# Calculated lattice parameter b and volume per atom for crystals of space group Pm that contain sulfur

For 13 crystals of space group Pm that contain sulfur, the lattice parameter b and volume per atom given below were obtained from optB88-vdW calculations performed in CP2K.

\begin{tabular}{lrr}
\hline
crystal & b (Å) & volume per atom (Å³) \\
\hline
Re3SnSe2S6 & 3.2385 & 20.313 \\
HfWMo2Se3S5 & 3.3193 & 20.247 \\
W4Te3Se2S3 & 3.3407 & 23.651 \\
Hf2WMoSe3S5 & 3.3841 & 21.169 \\
ScTaS6 & 3.4553 & 19.679 \\
NbGaSe2S2 & 3.5876 & 23.506 \\
Ti2W2Te6SeS & 3.6009 & 26.376 \\
HfSn3SeS7 & 3.7262 & 23.873 \\
HfSnSe2S2 & 3.7346 & 25.169 \\
TiSn3Se3S5 & 3.7411 & 23.969 \\
HfSn3Se3S5 & 3.7741 & 24.704 \\
Ge2Sn2TeSe2S & 4.1029 & 28.578 \\
Ba2C2S2IN2Cl & 4.6621 & 25.337 \\
\hline
\end{tabular}

Across the table, volume per atom and lattice parameter b tend to increase together: crystals with a larger volume per atom mostly have a larger lattice parameter b. Ti2W2Te6SeS and TiSn3Se3S5 run counter to this trend. The volume per atom is 26.376 Å³ for Ti2W2Te6SeS and 23.969 Å³ for TiSn3Se3S5, whereas the lattice parameter b is 3.6009 Å and 3.7411 Å, so that the lattice parameter b of Ti2W2Te6SeS is smaller despite its larger volume per atom. Likewise, Re3SnSe2S6 has a larger volume per atom than ScTaS6 (20.313 Å³ and 19.679 Å³, respectively), while the lattice parameter b of Re3SnSe2S6 (3.2385 Å) is smaller than that of ScTaS6 (3.4553 Å). HfSnSe2S2 and Ba2C2S2IN2Cl have nearly the same volume per atom (25.169 Å³ and 25.337 Å³), but their lattice parameter b differs clearly: 3.7346 Å against 4.6621 Å. Separating the 3 crystals that contain tellurium from the others gives mean volume per atom values of 26.202 Å³ and 22.797 Å³, respectively. Ge2Sn2TeSe2S has the largest volume per atom in the table (28.578 Å³), and ScTaS6 the smallest volume per atom (19.679 Å³).